# Elastic constant C12, formation energy and elastic constant C44 of crystals that contain tin

Using PET-OMAD-S in UPET, we computed the elastic constant C12, formation energy and elastic constant C44 of 9 crystals that contain tin. The table summarizes what came out.

| crystal | structure | C12 (GPa) | formation energy (eV/atom) | C44 (GPa) |
|---|---|---|---|---|
| Pt2SnBi | P-6m2 | 103 | -0.40 | 37 |
| ZnHgSnSe4 | I-4 | 18 | -0.38 | 24 |
| Si3Sn3N8 | R3 | 102 | -0.35 | 66 |
| Li2Ga2SnAs | P3m1 | 76 | -0.27 | 20 |
| Zn2Sn2TeSe3 | P4/mmm | 34 | -0.31 | 18 |
| Ge2SnPb | R3m | 33 | 0.16 | 15 |
| Sn3TeSe3S2 | R3 | 29 | -0.32 | 8 |
| SiSnC2 | P3m1 | 94 | 0.41 | 89 |
| Li4Au2SnPb | R3m | 42 | -0.48 | 17 |

The highest elastic constant C12 in the table belongs to Pt2SnBi, and the lowest elastic constant C12 belongs to ZnHgSnSe4. In most rows, a higher elastic constant C12 is paired with a higher elastic constant C44. Treat this as a tendency, not a rule. When Li4Au2SnPb and ZnHgSnSe4 are compared, the tendency is reversed: Li4Au2SnPb has the higher elastic constant C12, 42 GPa against 18 GPa, yet its elastic constant C44 is lower, 17 GPa against 24 GPa. Pt2SnBi and SiSnC2 are a further exception. The elastic constant C12 is higher for Pt2SnBi (103 GPa) than for SiSnC2 (94 GPa), but the elastic constant C44 does not follow, since 37 GPa for Pt2SnBi is lower than 89 GPa for SiSnC2. Group the rows into the 3 crystals that contain selenium and the rest. The first group has a mean elastic constant C12 of 27 GPa, the second a mean of 75 GPa.